# Computed densities of states near the Fermi level for a set of crystals of space group P-3m1

The table lists 7 crystals of space group P-3m1 with their densities of states near the Fermi level, calculated with LDA in FLEUR. Prior to these calculations, all structures had been relaxed with PBEsol. The mean atomic mass is not a calculated result. It follows from the formula.

```json
[
  {"crystal": "NbMoN2", "DOS within 0.2 eV of the Fermi level (states/eV per atom)": 0.4, "mean atomic mass (u)": 54.22},
  {"crystal": "YAl2Ge2", "DOS within 0.2 eV of the Fermi level (states/eV per atom)": 0.3, "mean atomic mass (u)": 57.63},
  {"crystal": "HfNb2N3", "DOS within 0.2 eV of the Fermi level (states/eV per atom)": 0.4, "mean atomic mass (u)": 67.72},
  {"crystal": "TaMoN2", "DOS within 0.2 eV of the Fermi level (states/eV per atom)": 0.4, "mean atomic mass (u)": 76.23},
  {"crystal": "VMoN2", "DOS within 0.2 eV of the Fermi level (states/eV per atom)": 0.5, "mean atomic mass (u)": 43.73},
  {"crystal": "Hf3Zn2Au", "DOS within 0.2 eV of the Fermi level (states/eV per atom)": 1.0, "mean atomic mass (u)": 143.87},
  {"crystal": "Al3Pt2", "DOS within 0.2 eV of the Fermi level (states/eV per atom)": 0.2, "mean atomic mass (u)": 94.22}
]
```

The mean atomic mass does not follow the density of states near the Fermi level in any clear way here. Of all entries, the density of states near the Fermi level is highest for Hf3Zn2Au, at 1.0 states/eV per atom, and lowest for Al3Pt2, at 0.2 states/eV per atom.